### Calculated electron affinity, minimum direct gap and ionisation energy for films with (100) faces

Using the unnamed code with r2SCAN, the electron affinity, minimum direct gap and ionisation energy of 11 films with (100) faces were calculated, and they are listed in the following table. Before these calculations, the structures were relaxed with a different method, PBEsol.

| crystal | crystal structure | film | electron affinity (eV) | minimum direct gap (eV) | ionisation energy (eV) |
|---|---|---|---|---|---|
| Al5As2P3(100) | Imm2 | 7.9 Å | 4.264 | 1.7 | 5.894 |
| Bi2SeO2(100) | I4/mmm | 7.7 Å | 3.272 | 1.9 | 4.992 |
| Zr4P4C(100) | I4/mmm | 4.6 Å | 3.631 | 0.7 | 4.323 |
| Ca4Bi2O(100) | I4/mmm | 9.4 Å | 2.698 | 0.4 | 3.080 |
| RuWO4(100) | P-42_1m | 7.1 Å | 5.574 | 0.6 | 5.859 |
| PaSb2(100) | – | 9 Å, Sb at the surface | 4.250 | 0.2 | 4.433 |
| TiCdCu2S4(100) | I-42m | 10.9 Å | 5.584 | 1.0 | 6.465 |
| PaSbP(100) | – | 9 Å, P at the surface | 4.242 | 0.2 | 4.438 |
| Sr2ZrHfO6(100) | I4/m | 11.5 Å | 1.760 | 4.5 | 6.221 |
| HfPtGe2(100) | Pmn2_1 | 3.8 Å | 4.119 | 0.2 | 4.291 |
| Cs3Rb3IBr2Cl3(100) | Cmm2 | 8.7 Å | 0.838 | 4.4 | 5.274 |

As a tendency, the ionisation energy increases with the minimum direct gap, so crystals with a larger minimum direct gap mostly show a higher ionisation energy. Cs3Rb3IBr2Cl3(100) and TiCdCu2S4(100) break the pattern. The minimum direct gap is 4.4 eV for Cs3Rb3IBr2Cl3(100) and 1.0 eV for TiCdCu2S4(100), yet the ionisation energy of Cs3Rb3IBr2Cl3(100), 5.274 eV, is lower than the 6.465 eV of TiCdCu2S4(100).